Table of formation energy and shear modulus for crystals of space group Pmm2

For 6 crystals of space group Pmm2, we calculated the formation energy and shear modulus with PET-OMat-S+D3(BJ), using UPET. The results are collected in the table below. The column with the mean atomic mass needs no calculation, since the formula fixes it.

```
crystal        formation energy (eV/atom)  shear modulus (GPa)  mean atomic mass (u)
WMo3S8                            −0.9966                   37                 60.68
YScIn2N4                          −0.9309                   97                 52.44
ZnCd3Se2S2                        −0.6380                   18                 78.08
Cd4Te2SeS                         −0.4633                   13                101.98
Cd4Te3S                           −0.4186                   13                108.06
Zn2CdHgTe2Se2                     −0.3760                   17                107.11
```

Splitting the table helps here: 3 crystals contain tellurium, with a mean shear modulus of 14 GPa, while the other crystals average 51 GPa. As a rule, the mean atomic mass tends to be lower where the shear modulus is higher. Against the tendency, the mean atomic mass of Zn2CdHgTe2Se2 is higher than that of Cd4Te2SeS (107.11 u against 101.98 u), even though Zn2CdHgTe2Se2 has the higher shear modulus (17 GPa against 13 GPa).